## Minimum direct gaps for a set of crystals of two elements

Below are minimum direct gaps for 14 crystals of two elements, as obtained from calculations with rev-vdW-DF2 in VASP. Prior to these calculations, all structures had been relaxed with PBE+D3(BJ). Unlike the other columns, the mean atomic mass does not come from the calculations but from the formula.

```json
[
  {"crystal": "NbCl5 (P2_1/c)", "mean atomic mass (u)": 45, "minimum direct gap (eV)": 2.115},
  {"crystal": "Li2As3 (C2/m)", "mean atomic mass (u)": 48, "minimum direct gap (eV)": 0.502},
  {"crystal": "GaS (R-3m)", "mean atomic mass (u)": 51, "minimum direct gap (eV)": 1.325},
  {"crystal": "Sb2S3 (P-3m1)", "mean atomic mass (u)": 68, "minimum direct gap (eV)": 0.342},
  {"crystal": "InS (P6_3/mmc)", "mean atomic mass (u)": 73, "minimum direct gap (eV)": 0.678},
  {"crystal": "As2Se3 (Pnma)", "mean atomic mass (u)": 77, "minimum direct gap (eV)": 0.712},
  {"crystal": "MoSe2 (P6_3/mmc)", "mean atomic mass (u)": 85, "minimum direct gap (eV)": 1.461},
  {"crystal": "SnSe2 (Ibam)", "mean atomic mass (u)": 92, "minimum direct gap (eV)": 1.246},
  {"crystal": "In2Se3 (Pnma)", "mean atomic mass (u)": 93, "minimum direct gap (eV)": 0.733},
  {"crystal": "Sb2Se3 (Pnma)", "mean atomic mass (u)": 96, "minimum direct gap (eV)": 0.794},
  {"crystal": "InSe (R3m)", "mean atomic mass (u)": 97, "minimum direct gap (eV)": 0.185},
  {"crystal": "Bi2S3 (R-3m)", "mean atomic mass (u)": 103, "minimum direct gap (eV)": 0.506},
  {"crystal": "BiI3 (R-3)", "mean atomic mass (u)": 147, "minimum direct gap (eV)": 2.327},
  {"crystal": "PbI2 (R-3m)", "mean atomic mass (u)": 154, "minimum direct gap (eV)": 2.138}
]
```

No clear relation between minimum direct gap and mean atomic mass is seen in this table.